**Shear modulus, transverse speed of sound and Poisson's ratio of crystals of space group P4/mmm**

For 16 crystals of space group P4/mmm, the shear modulus, transverse speed of sound and Poisson's ratio were calculated with LDA, using SIESTA 5.4.2. The results are given in the following table.

| crystal | shear modulus (GPa) | transverse speed of sound (km/s) | Poisson's ratio |
|---|---|---|---|
| TaNbC2 | 254 | 4.72 | 0.21 |
| Li6BrClO2 | 45 | 4.06 | 0.19 |
| Mg2ZnCdO4 | 92 | 3.97 | 0.28 |
| Ba2GaSbO6 | 109 | 3.89 | 0.22 |
| Sr2TiIrO6 | 104 | 3.78 | 0.29 |
| Al2NiRh | 96 | 3.61 | 0.30 |
| Ba2TaPO6 | 95 | 3.58 | 0.25 |
| RhW | 180 | 3.28 | 0.28 |
| GaPb2SbO6 | 101 | 3.27 | 0.26 |
| ZnCdO2 | 68 | 2.96 | 0.33 |
| TaNbSi2 | 69 | 2.86 | 0.32 |
| TaNbGe2 | 65 | 2.55 | 0.33 |
| Cd2SO | 44 | 2.48 | 0.33 |
| CsZn4AsP2 | 32 | 2.44 | 0.24 |
| ZnCdSn2O4 | 41 | 2.36 | 0.37 |
| AuPd | 42 | 1.60 | 0.40 |

As a tendency, the crystals whose transverse speed of sound is higher also show a higher shear modulus. Compared with GaPb2SbO6, Li6BrClO2 has a higher transverse speed of sound, 4.06 km/s against 3.27 km/s. Its shear modulus, however, is lower: 45 GPa against 101 GPa. Calculations of this kind do not show whether all of these crystals can be made, and some of them exist only on paper.